Crystals with the antifluorite structure: density, lattice parameter a and effective electron mass

For 6 crystals with the antifluorite structure, the density, lattice parameter a and effective electron mass were calculated with r2SCAN+D4, using VASP, and the results are collected in the table.

| crystal | density (g/cm³) | a (Å) | electron mass (mₑ) |
|---|---|---|---|
| Li2Se | 2.91 | 5.9602 | 0.37 |
| Rb2S | 2.90 | 7.7495 | 0.36 |
| K2Se | 2.32 | 7.6595 | 0.34 |
| Rb2Se | 3.21 | 8.0268 | 0.33 |
| Rb2Te | 3.20 | 8.5280 | 0.32 |
| Mg2C | 2.55 | 5.4030 | 0.27 |

In the density column, the top value is found for Rb2Se and the bottom value for K2Se, 3.21 g/cm³ and 2.32 g/cm³ respectively. In most pairs of crystals, the one with the larger lattice parameter a also has the higher density. Rb2S and Li2Se go against this tendency: Rb2S has the larger lattice parameter a (7.7495 Å against 5.9602 Å), yet its density is lower, 2.90 g/cm³ against 2.91 g/cm³. Replacing one element by the next in its group, as in Rb2S 2.90 g/cm³, Rb2Se 3.21 g/cm³, Rb2Te 3.20 g/cm³, changes the density without a consistent direction.